## Calculated minimum direct gap and effective electron mass of crystals that contain tellurium

Below are 10 crystals that contain tellurium. The minimum direct gap and effective electron mass in the table come from PBE calculations run in GPAW. The mean atomic mass is not a calculated result. It follows directly from the chemical formula.

```
crystal         structure  mean atomic mass (u)  minimum direct gap (eV)  electron mass (mₑ)
MgZnHgTe3            P3m1                112.18                      0.4                0.05
MgZn2CdTe4             Pm                 97.23                      1.0                0.10
Na2Bi2Te3Se          Imm2                115.71                      0.5                0.09
Na2SnTeO6             R-3                 38.83                      1.2                0.55
TeO2           P2_12_12_1                 53.20                      3.1                0.70
CaAl4PbTe8           P422                 98.29                      1.5                0.25
TeSe2            P4_32_12                 95.18                      0.9                0.23
Zn2Cd3TeSe4            Cm                 91.15                      0.6                0.06
ZnHgSnTe3            P3m1                127.91                      0.5                0.17
K2Te         antifluorite                 68.60                      2.2                0.30
```

There is a tendency for the effective electron mass to be larger where the minimum direct gap is larger. Compare Zn2Cd3TeSe4 with ZnHgSnTe3: at 0.6 eV against 0.5 eV, the minimum direct gap of Zn2Cd3TeSe4 is larger, while its effective electron mass of 0.06 mₑ is smaller than the 0.17 mₑ of ZnHgSnTe3. The 4 crystals that contain zinc have a mean effective electron mass of 0.10 mₑ, against 0.35 mₑ for the rest. The extremes of the effective electron mass are TeO2 at 0.70 mₑ and MgZnHgTe3 at 0.05 mₑ.